Computed surface energy, mean nearest-neighbour distance and maximum atomic spin moment of films that contain oxygen

The unnamed code was used to compute the surface energy, mean nearest-neighbour distance and maximum atomic spin moment of 10 films that contain oxygen with PBE. The table collects the results.

```
crystal	crystal structure	film	surface energy (J/m²)	mean nearest-neighbour distance (Å)	max. spin moment of an atom (μB)
GdScO3(100)	Pnma	8.7 Å	1.131	2.092	6.8
La2AlFeO6(11-20)	R-3	11.1 Å	0.897	2.002	3.7
Na2CoSnO4(010)	C2/m	7.9 Å	0.821	2.065	2.5
Li2VO3(010)	Cc	12.7 Å	0.815	1.865	1.1
Ni2O3(0001)	R-3c	6.6 Å	0.800	1.857	1.1
NaLaNi2O4(010)	Amm2	9.1 Å	0.774	1.965	0.5
EuGdO2(11-20)	R3m	5.7 Å	0.539	2.207	6.7
FeO(101)	P4_2/mmc	7.4 Å	0.513	1.885	3.0
VO2(100)	P4_2/mnm	13.7 Å	0.421	1.860	1.0
TiVO4(010)	Cmmm	13.1 Å	0.206	1.872	0.8
```

At the top for maximum atomic spin moment stands GdScO3(100), with 6.8 μB. At the bottom stands NaLaNi2O4(010), with 0.5 μB. As a rule, the maximum atomic spin moment goes up with the mean nearest-neighbour distance. It is a tendency, not a law.

NaLaNi2O4(010) and Ni2O3(0001) go against the trend. The mean nearest-neighbour distance is 1.965 Å for NaLaNi2O4(010) and 1.857 Å for Ni2O3(0001). But the maximum atomic spin moment is 0.5 μB for NaLaNi2O4(010) and 1.1 μB for Ni2O3(0001), so it is smaller for NaLaNi2O4(010). 3 crystals in the table contain vanadium. Their mean maximum atomic spin moment is 1.0 μB. For the rest, it is 3.5 μB.